Nickel-doped crystals that contain phosphorus, computed maximum gap near the Fermi level and change in volume per atom

The table lists maximum gap near the Fermi level and change in volume per atom for 6 nickel-doped crystals that contain phosphorus, calculated with r2SCAN in the unnamed plane-wave code.

```
crystal	crystal structure	defect	max. gap near the Fermi level (eV)	change in volume (%)
CdGeP2	I-42d	Ni-doped, cell of 32 atoms	0.586	-1.3
BaCuSi2P3	P2_1/m	Ni-doped, cell of 42 atoms	0.627	-1.3
ZnSnP2	I-42d	Ni-doped, cell of 40 atoms	0.700	-2.3
CdSiP2	I-42d	Ni-doped, cell of 32 atoms	0.994	-0.7
AlGa3P4	P-43m	Ni-doped, cell of 32 atoms	1.080	-1.0
CuPN2	I-42d	Ni-doped, cell of 64 atoms	1.295	-0.1
```

Maximum gap near the Fermi level ranges from 0.586 eV for Ni-doped CdGeP2 to 1.295 eV for Ni-doped CuPN2. A larger maximum gap near the Fermi level generally goes with a larger change in volume per atom, though not in every case. An exception: Ni-doped ZnSnP2 has a larger maximum gap near the Fermi level than Ni-doped CdGeP2 (0.700 eV, 0.586 eV), while its change in volume per atom of −2.3 % is smaller than the −1.3 % of Ni-doped CdGeP2.